**Crystals of space group R-3m that contain tellurium: density and volume per atom**

Here we compare 12 crystals of space group R-3m that contain tellurium by their density and volume per atom. All values come from calculations with PBE in the unnamed code.

```
crystal	density (g/cm³)	volume per atom (Å³)
Pd2Te	9.14	20.6
Bi4Te3	8.02	36.0
CdTe6	6.59	31.6
LaCuTe2	6.49	29.3
WTe4	6.47	35.6
Te	6.46	32.8
AsTe5	6.08	32.5
SrTiTe2	5.66	28.7
CdTeSe3	5.53	28.6
SrTe7	5.04	40.4
GaInTe3	4.96	38.0
Al3Te2	4.55	24.5
```

Of all entries, Pd2Te has the highest density, at 9.14 g/cm³, and Al3Te2 the lowest density, at 4.55 g/cm³. In this table, the volume per atom and the density show no clear relation. A crystal's density is its mean atomic mass over its volume per atom. For masses in u and volumes in Å³, a factor of 1.6605 yields the value in g/cm³. Compared with measurements, PBE usually gives slightly larger volumes and therefore slightly lower densities.